The outward shift of the neighbours, defect formation energy and maximum shift of a host atom of 8 point defects in crystals that contain tellurium follow. They were calculated with SevenNet, using SevenNet-0.

```
crystal      crystal structure                                                                        defect  mean outward shift of neighbours (Å)  defect formation energy (eV)  max. shift of a host atom (Å)
BiSb3Te3S3                   –                    S vacancy (next to 2 Bi and 1 Sb), sheet, cell of 19 atoms                                   0.1                         0.973                           0.31
MgHgTeSe                  P3m1                                           Se-on-Te antisite, cell of 36 atoms                                  -0.2                        -0.450                           0.17
PdTeSe                    P3m1                                                  Pd vacancy, cell of 26 atoms                                   0.3                         1.114                           0.33
Hg2TeS                   P-4m2  Hg-on-Te antisite, −0.5% biaxial strain in the (001) plane, cell of 32 atoms                                   0.1                         0.606                           0.27
BiSbTe2Se                    –                                    Se-on-Sb antisite, sheet, cell of 20 atoms                                   0.1                         0.719                           0.19
PdPtTeS                   Pmm2                                           Pd-on-Pt antisite, cell of 32 atoms                                   0.0                        -0.220                           0.13
Bi2Sb4Te9                    –                             Te vacancy (site 8 of 9), sheet, cell of 29 atoms                                   0.2                         0.743                           0.20
Ge4SnTe3Se2                 Cm                             Ge-on-Se antisite (site 2 of 2), cell of 30 atoms                                  -0.1                         1.107                           0.23
```

As a rule, the defect formation energy is higher where the maximum shift of a host atom is larger. The rule is not strict. Compare the Hg-on-Te antisite in Hg2TeS and the Te vacancy in Bi2Sb4Te9. The maximum shift of a host atom of the Hg-on-Te antisite in Hg2TeS is larger: 0.27 Å against 0.20 Å. But its defect formation energy is lower: 0.606 eV against 0.743 eV. The maximum shift of a host atom is largest for the Pd vacancy in PdTeSe, 0.33 Å, and smallest for the Pd-on-Pt antisite in PdPtTeS, 0.13 Å. The defects are neutral. Their energies refer to atoms exchanged with the pure elements.